# Maximum atomic spin moment and gap between filled and empty levels calculated for point defects in crystals that contain hafnium

LDA calculations with VASP were performed for 9 point defects in crystals that contain hafnium, and the resulting maximum atomic spin moment and gap between filled and empty levels are given in the table. Prior to these calculations, all structures were relaxed with r2SCAN.

```
crystal	crystal structure	defect	max. spin moment of an atom (μB)	gap between filled and empty levels (eV)
ZrHfO4	I-4m2	20% Y	0.107	0.00
HfTiO4	Pmc2_1	Hf interstitial, cell of 25 atoms	0.117	0.04
Zr2HfTiO8	C222	Sb-doped, cell of 36 atoms	0.163	0.00
ZrHf2GeO8	I-42m	F interstitial, cell of 25 atoms	0.166	0.00
Mg2HfGeO6	R3	Mg vacancy (site 2 of 2), cell of 39 atoms	0.247	0.00
HfSn3O8	C222	4.17% N	0.566	0.75
HfO2	P2_1/c	Na-doped, cell of 24 atoms	0.594	0.07
HfSiO4	I4_1/amd	Fe-doped, cell of 48 atoms	1.490	0.13
Hf3N4	I-43d	Cr-doped, cell of 28 atoms	1.831	0.06
```

A broad positive correlation between maximum atomic spin moment and gap between filled and empty levels is observed, with a larger maximum atomic spin moment mostly going together with a larger gap between filled and empty levels. One counterexample is found in Cr-doped Hf3N4, whose maximum atomic spin moment is larger than that of HfSn3O8 with 4.17% N (1.831 μB against 0.566 μB) while its gap between filled and empty levels is smaller (0.06 eV against 0.75 eV). Among the crystals listed, Cr-doped Hf3N4 exhibits the largest maximum atomic spin moment, at 1.831 μB, while ZrHfO4 with 20% Y exhibits the smallest, at 0.107 μB.